### On the volume per atom and density of crystals that contain antimony

What follows is a table of 8 crystals that contain antimony together with their volume per atom and density. The values are not measured but calculated, using PET-OMat-S+D3(BJ) as implemented in UPET 0.3.1.

```
crystal              volume per atom (Å³)  density (g/cm³)
AlIn3Sb4 (Pm)                       33.46              5.3
AlGaInSb3 (P3m1)                    30.93              5.2
AgSbSe2 (P3m1)                      29.52              5.4
AlGa2Sb3 (I-4m2)                    28.93              5.1
Ga2In2SbP3 (Amm2)                   24.89              4.9
AlGa2SbAs2 (P1)                     24.79              4.9
Sb2S3 (C2/m)                        23.90              4.7
Cs2Al2Sb2O7 (P-3m1)                 19.69              4.4
```

Among these crystals the volume per atom is largest for AlIn3Sb4, at 33.46 Å³, and smallest for Cs2Al2Sb2O7, at 19.69 Å³. The density and the volume per atom tend to go together: where the density is higher, the volume per atom is mostly larger as well. Compare AgSbSe2 and AlIn3Sb4. Although the density of AgSbSe2 is higher (5.4 g/cm³ against 5.3 g/cm³), its volume per atom (29.52 Å³) is smaller than the 33.46 Å³ of AlIn3Sb4. Density follows directly from two quantities: the mean atomic mass and the volume per atom. Their ratio, taken in u per Å³ and multiplied by 1.6605, yields the density in g/cm³. Averaged over the 3 crystals that contain indium, the volume per atom comes to 29.76 Å³, compared with 25.37 Å³ for the remainder.